**Table of crystals that contain hafnium with density, formation energy and volume per atom**

Below are 7 crystals that contain hafnium. The columns give their density, formation energy and volume per atom. These values come from MACE-MPA-0 calculations in MACE 0.3.16. The column for mean atomic mass needs no calculation. It follows directly from the formula.

| crystal | mean atomic mass (u) | density (g/cm³) | formation energy (eV/atom) | volume per atom (Å³) |
|---|---|---|---|---|
| HfSi2GeO8 (P3m1) | 36.3 | 2.838 | -2.75 | 21.23 |
| HfSiSn2O8 (C2) | 47.7 | 3.603 | -2.32 | 21.97 |
| Hf3SiGe2O12 (P2) | 50.0 | 4.309 | -2.81 | 19.28 |
| HfTiS4 (I-4m2) | 59.1 | 4.482 | -1.28 | 21.90 |
| Zr2Hf2SnS10 (R-3m) | 65.2 | 5.402 | -1.07 | 20.06 |
| SrCaZrHfO6 (I-4) | 49.3 | 5.947 | -3.45 | 13.78 |
| HfSn2O6 (P-3m1) | 56.9 | 8.599 | -2.27 | 10.98 |

The largest volume per atom belongs to HfSiSn2O8, with 21.97 Å³. The smallest belongs to HfSn2O6, with 10.98 Å³. The density mostly falls as the volume per atom grows. A few crystals may break this pattern. An exception: HfSiSn2O8 has a volume per atom of 21.97 Å³, above the 21.23 Å³ of HfSi2GeO8. Its density, 3.603 g/cm³, is higher than the 2.838 g/cm³ of HfSi2GeO8. The larger volume per atom of HfSiSn2O8 would lower its density. The heavier atoms of HfSiSn2O8 raise it more. Their mean mass is 47.7 u, compared with 36.3 u for HfSi2GeO8. Since density is mean atomic mass over volume per atom, HfSiSn2O8 ends up denser than HfSi2GeO8. The mean volume per atom is 20.83 Å³ for the 3 crystals that contain silicon. It is 16.68 Å³ for the others. Not all of these crystals are known to be makeable. Calculations like these cannot decide that. Some exist only on paper.